# Computed maximum atomic spin moment and gap between filled and empty levels of point defects in crystals that contain nitrogen

The values in the table were obtained from r2SCAN+rVV10 calculations in the unnamed plane-wave code and cover the maximum atomic spin moment and gap between filled and empty levels of 7 point defects in crystals that contain nitrogen. All structures used here had first been relaxed with PBEsol.

| crystal | crystal structure | defect | max. spin moment of an atom (μB) | gap between filled and empty levels (eV) |
|---|---|---|---|---|
| Mg4Si2GeSnN8 | P1 | Mg vacancy (site 2 of 4), cell of 31 atoms | 0.4 | 0.0 |
| AlGaIn2N4 | P2_1 | Fe-doped, cell of 32 atoms | 3.6 | 0.9 |
| BN | wurtzite | N vacancy, cell of 35 atoms | 0.2 | 0.2 |
| HfGe2N4 | Cc | C-doped, cell of 28 atoms | 0.4 | 0.8 |
| SiGeSnN4 | Cm | Ge vacancy (6-fold site), cell of 27 atoms | 0.5 | 0.0 |
| Nb2Ag2N3F3 | C2 | 12.5% Co | 1.9 | 0.5 |
| Ge2SiN4 | Pm | N vacancy (site 2 of 8), cell of 41 atoms | 0.1 | 1.0 |

Comparing the maximum atomic spin moment with the gap between filled and empty levels gave no clear pattern for the crystals in the table.